A table of formation energy and density of states near the Fermi level for crystals that contain phosphorus

The following table gives 16 crystals that contain phosphorus together with their formation energy and density of states near the Fermi level, as obtained from r2SCAN calculations run in VASP. The mean atomic mass was not obtained from the calculations but simply worked out from each formula.

```
crystal      structure  formation energy (eV/atom)  mean atomic mass (u)  DOS within 0.2 eV of the Fermi level (states/eV per atom)
Sr2Ti2P2OF2     I4/mmm                       -2.66                  43.0                                                        0.4
Sc4Sb2AsP         P2/m                       -1.36                  66.2                                                        0.2
Sc2BiP        P6_3/mmc                       -1.25                  82.5                                                        0.4
Al4PN3             R3m                       -1.16                  22.6                                                        0.1
Cs2AgPBr6       P4/mmm                       -1.15                  88.4                                                        0.1
Hf4BiAsP2        P-6m2                       -1.13                 132.5                                                        0.2
Cs2CuPBr6       P4/mmm                       -1.12                  84.0                                                        0.2
Cs2ZrPCl         P-6m2                       -0.97                  84.7                                                        0.9
Ta2AsP           P-6m2                       -0.82                 116.9                                                        0.1
Ta2WMoP4          P3m1                       -0.76                  95.7                                                        0.4
NbVPC              R3m                       -0.63                  46.7                                                        0.6
Cd4P2Se          P-6m2                       -0.22                  84.4                                                        0.0
TaVPC            P-6m2                       -0.08                  68.7                                                        0.6
Cu3PTe4          I-42m                       -0.04                  91.5                                                        0.2
GeSnP2           I-42d                        0.18                  63.3                                                        0.2
In2PN            P-3m1                        0.34                  68.7                                                        0.3
```

In this table the mean atomic mass and the formation energy show no clear relation to each other. At one end of the range is In2PN, whose formation energy is highest in the table at 0.34 eV/atom, and at the other end is Sr2Ti2P2OF2, whose formation energy is lowest, at -2.66 eV/atom.